## Calculated band gap and ionisation energy of films that contain oxygen

The table lists the band gap and ionisation energy of 6 films that contain oxygen, all calculated with vdW-DF-C09 in SIESTA 5.4.2.

| crystal | crystal structure | film | band gap (eV) | ionisation energy (eV) |
|---|---|---|---|---|
| MgZnO2(110) | P4/mmm | 8.6 Å | 1.440 | 4.6 |
| LaCuSeO(100) | P4/nmm | 8.0 Å | 1.522 | 3.8 |
| LaYO3(010) | P2_1/m | 3.7 Å | 3.539 | 4.5 |
| Lu2O3(0001) | P-3m1 | 11.4 Å | 3.582 | 6.5 |
| LaTaO4(010) | P2/c | 17.0 Å | 3.774 | 6.7 |
| NaClO3(001) | P2_1/m | 18.7 Å | 4.585 | 6.6 |

Among these crystals, NaClO3(001) has the largest band gap, at 4.585 eV, while MgZnO2(110) has the smallest, at 1.440 eV. Crystals with a larger band gap mostly have a higher ionisation energy as well. The tendency does not hold for LaCuSeO(100) and MgZnO2(110). Of the two, LaCuSeO(100) has the larger band gap (1.522 eV against 1.440 eV), while its ionisation energy is lower: 3.8 eV against 4.6 eV. With a band gap of 3.539 eV for LaYO3(010) and 3.582 eV for Lu2O3(0001), the two are almost alike in this respect, while their ionisation energies of 4.5 eV and 6.5 eV differ clearly.